The table lists the band gap, maximum atomic spin moment and volume per atom of 12 crystals of four elements, calculated with PBEsol in VASP.

```
crystal      structure  band gap (eV)  max. spin moment of an atom (μB)  volume per atom (Å³)
BaNi2P2O8          R-3            1.5                             1.559                 11.73
LiVPO5            C2/m            0.2                             0.978                 13.30
Na4IrRuO6           C2            0.2                             1.498                 11.18
Hf2TiVO8         P-4m2            0.0                             1.033                 10.09
MnCdSeS            R3m            0.0                             4.199                 19.47
Sr2TiReO6        Fm-3m            0.0                             0.159                 12.07
Ca2NiCuO6       P4/mmm            0.0                             0.272                 10.41
La3Fe4Ir4B6       Fmm2            0.0                             0.848                 12.84
NbMn2RuO6           R3            0.0                             4.245                 10.83
TaRuSn2O6        Fm-3m            0.0                             0.648                 12.47
Fe2CoNi4Pd      P4/mmm            0.0                             2.845                 11.20
NaLaRu2O6       P4/mmm            0.0                             0.217                 11.74
```

Range of the volume per atom: from 10.09 Å³ for Hf2TiVO8 to 19.47 Å³ for MnCdSeS. Sorting by volume per atom gives no clear order in the maximum atomic spin moment. The 9 crystals that contain oxygen have a mean volume per atom of 11.54 Å³, the others one of 14.50 Å³.